The table gives mean nearest-neighbour distance and surface energy for 9 films that contain lanthanum, calculated with MACE-MPA-0+D3(BJ) in MACE.

| crystal | crystal structure | film | mean nearest-neighbour distance (Å) | surface energy (J/m²) |
|---|---|---|---|---|
| LaBiSe2O(100) | P4/nmm | 8.2 Å | 2.5355 | 0.75 |
| La2O3(0001) | P-3m1 | 12.1 Å | 2.4210 | 0.97 |
| LaTaO4(010) | Cmc2_1 | 22.5 Å | 2.0311 | 0.99 |
| La2SO2(11-20) | P-3m1 | 8.0 Å | 2.4269 | 1.16 |
| LaCuSO(100) | P4/nmm | 6.0 Å | 2.2620 | 1.19 |
| LaSO(110) | Cmce | 5.4 Å | 2.1549 | 1.21 |
| La2LuYO6(11-20) | P3m1 | 3.8 Å | 2.1725 | 1.26 |
| LaGaO3(11-20) | R-3c | 8.3 Å | 2.0271 | 1.35 |
| LaScAl2O6(100) | Imm2 | 8.0 Å | 1.9501 | 1.86 |

Where the mean nearest-neighbour distance is larger, the surface energy is mostly lower. The tendency fails for LaCuSO(100) and LaTaO4(010): mean nearest-neighbour distance 2.2620 Å against 2.0311 Å, surface energy 1.19 J/m² against 0.99 J/m². The crystal with the larger mean nearest-neighbour distance, LaCuSO(100), has the higher surface energy. LaScAl2O6(100) has the highest surface energy in the table, 1.86 J/m². The lowest belongs to LaBiSe2O(100), with 0.75 J/m².